The table below lists the minimum direct gap and electron affinity of 12 films with (11-20) faces, all calculated with PBE+D3(BJ) in SIESTA. We used structures that had previously been relaxed with PBE.

| crystal | crystal structure | film | minimum direct gap (eV) | electron affinity (eV) |
|---|---|---|---|---|
| AlGaPN(11-20) | R3m | 5.3 Å | 0.8 | 4.496 |
| In5As3P2(11-20) | R3m | 6.5 Å | 0.9 | 4.279 |
| AlGaCu2O4(11-20) | P-3m1 | 7.4 Å | 1.0 | 3.882 |
| In4SbAs3(11-20) | P3m1 | 8.9 Å | 1.0 | 3.849 |
| MgHgTeSe(11-20) | R3m | 13.5 Å | 1.2 | 3.941 |
| Ga2In3As3P2(11-20) | R3m | 8.4 Å | 1.2 | 3.802 |
| AlGa2B2P5(11-20) | R3m | 3.6 Å | 1.5 | 3.975 |
| AlIn4As3P2(11-20) | R3m | 4.2 Å | 2.0 | 3.374 |
| Zn4CdTeS4(11-20) | R3m | 6.0 Å | 2.1 | 3.520 |
| ZnCdTe2(11-20) | P3m1 | 6.8 Å | 2.1 | 3.236 |
| Zn2SeS(11-20) | P3m1 | 5.9 Å | 2.8 | 3.350 |
| ZnS(11-20) | R3m | 7.7 Å | 2.9 | 3.125 |

On the whole, the electron affinity falls as the minimum direct gap rises. One exception is given by AlGa2B2P5(11-20) and In4SbAs3(11-20): the minimum direct gap is larger for AlGa2B2P5(11-20) (1.5 eV) than for In4SbAs3(11-20) (1.0 eV), while the electron affinity is larger for AlGa2B2P5(11-20) (3.975 eV) than for In4SbAs3(11-20) (3.849 eV).